This table holds calculated formation energy, density and mean nearest-neighbour distance for 13 crystals that contain silver. The calculations used PBEsol and were run in VASP 6.6.1. I did not calculate the mean atomic mass. It comes directly from the chemical formula. I note that some of these crystals exist only on paper, and the calculations do not tell whether they can be made.

```
crystal          structure  formation energy (eV/atom)  density (g/cm³)  mean atomic mass (u)  mean nearest-neighbour distance (Å)
NiAg2GeO4             Pmm2                       −0.87              7.3                  51.4                               2.0112
Al3Cu2Ag            P4/mmm                       −0.12              6.2                  52.7                               2.6185
Ag2GeO3             Cmc2_1                       −0.86              6.7                  56.1                               1.9230
Ag4TeO5                P-1                       −0.48              7.7                  63.9                               2.0584
KNaAg4S3                Cm                       −0.45              5.2                  65.5                               2.6112
K2Ag4S3               C2/m                       −0.50              5.1                  67.3                               2.6485
NaAgHgO2              I4mm                       −0.59              7.9                  72.7                               2.1505
InCo3Cu3Ag3Pd2        P3m1                        0.19              9.3                  84.9                               2.5191
TiAg3           Cu3Au type                        0.21              9.1                  92.9                               2.8853
Cs2AgAuBr5Cl          Fmm2                       −1.07              5.2                 100.6                               2.7101
Ag4SiGeSb4            Amm2                        0.26              7.3                 101.9                               2.6456
Ag3AuSn4              C2/m                       −0.07              9.2                 124.4                               2.7917
AgAu4PdSn2             R3m                       −0.13             14.3                 154.9                               2.8138
```

The largest mean nearest-neighbour distance in the table belongs to TiAg3 (2.8853 Å), the smallest to Ag2GeO3 (1.9230 Å). The mean nearest-neighbour distance and the mean atomic mass tend to move together in this set: crystals with a larger mean nearest-neighbour distance usually have a higher mean atomic mass. The tendency does not hold for Al3Cu2Ag and NaAgHgO2. With 2.6185 Å against 2.1505 Å, Al3Cu2Ag has the larger mean nearest-neighbour distance, but its mean atomic mass, 52.7 u, is lower than that of NaAgHgO2, 72.7 u. Al3Cu2Ag and Ag4SiGeSb4 have nearly the same mean nearest-neighbour distance (2.6185 Å and 2.6456 Å) but clearly different values of the mean atomic mass (52.7 u and 101.9 u).